Listed are 9 films with (010) faces together with their work function, net spin moment per atom and density of states near the Fermi level. The numbers come from calculations with r2SCAN, run in the unnamed code. Structures were relaxed with PBEsol first, and the properties were then calculated on those fixed structures with a different method.

<table>
<tr><th>crystal</th><th>crystal structure</th><th>film</th><th>work function (eV)</th><th>net moment per atom (μB)</th><th>DOS within 0.2 eV of the Fermi level (states/eV per atom)</th></tr>
<tr><td>VWMo3C5(010)</td><td>–</td><td>14 Å, V at the surface</td><td>4.3</td><td>0.106</td><td>0.23</td></tr>
<tr><td>ZrVSe4(010)</td><td>Pc</td><td>12.6 Å</td><td>5.5</td><td>0.169</td><td>0.39</td></tr>
<tr><td>MnFe2Ni3B3(010)</td><td>–</td><td>8 Å, Mn at the surface</td><td>3.7</td><td>1.019</td><td>0.41</td></tr>
<tr><td>Fe3NiSi2(010)</td><td>Amm2</td><td>7.8 Å</td><td>4.6</td><td>1.166</td><td>0.53</td></tr>
<tr><td>FeCoCu(010)</td><td>–</td><td>8 Å, Cu at the surface</td><td>4.7</td><td>1.529</td><td>0.60</td></tr>
<tr><td>FeCoNi(010)</td><td>–</td><td>9 Å, Fe at the surface</td><td>4.5</td><td>1.819</td><td>0.89</td></tr>
<tr><td>Mn2Fe3Co5Ni5(010)</td><td>–</td><td>9 Å, Mn at the surface</td><td>4.4</td><td>1.940</td><td>0.85</td></tr>
<tr><td>Mn3As2(010)</td><td>C2/m</td><td>3.5 Å</td><td>4.3</td><td>1.969</td><td>0.69</td></tr>
<tr><td>Fe2Co(010)</td><td>–</td><td>8 Å, Fe at the surface</td><td>5.0</td><td>2.445</td><td>0.57</td></tr>
</table>

- The largest net spin moment per atom in the table belongs to Fe2Co(010), at 2.445 μB. At the other end, VWMo3C5(010) has the smallest net spin moment per atom, at 0.106 μB.
- As a rough rule in this set, the larger the net spin moment per atom, the higher the density of states near the Fermi level, with some pairs breaking the pattern.
- Compare Fe2Co(010) with FeCoNi(010). The net spin moment per atom is 2.445 μB for Fe2Co(010) and 1.819 μB for FeCoNi(010), so Fe2Co(010) has the larger net spin moment per atom. Even so, its density of states near the Fermi level is lower: 0.57 states/eV per atom against 0.89 states/eV per atom.
- For the 4 entries that contain cobalt, the net spin moment per atom averages 1.933 μB. For all other entries the average is 0.886 μB.